## Crystals of space group P4/mmm that contain selenium: lattice parameters c

For 7 crystals of space group P4/mmm that contain selenium, we calculated the lattice parameters c with vdW-DF-cx in SIESTA, and the results are listed in the table. Do not confuse the mean atomic mass with the calculated values. It is taken from the formula.

```
crystal     c (Å)  mean atomic mass (u)
Sn2TeSe      6.22                 111.0
HgSnTeSe     6.15                 131.5
RbSr3AsSe2   6.11                  83.0
CdSnTeSe     6.10                 109.4
MgSnTeSe     6.10                  87.4
GeSnTeSe     6.08                  99.5
TiPbSeO2     5.12                  73.2
```

A larger lattice parameter c usually goes with a higher mean atomic mass in this table. This is a tendency, and it has exceptions. A counterexample is RbSr3AsSe2, which has a larger lattice parameter c than GeSnTeSe (6.11 Å against 6.08 Å) and still a mean atomic mass that is lower (83.0 u against 99.5 u). A similar lattice parameter c does not mean a similar mean atomic mass. For RbSr3AsSe2 the values are 6.11 Å and 83.0 u, for CdSnTeSe they are 6.10 Å and 109.4 u. The lattice parameter c runs from 5.12 Å for TiPbSeO2 up to 6.22 Å for Sn2TeSe.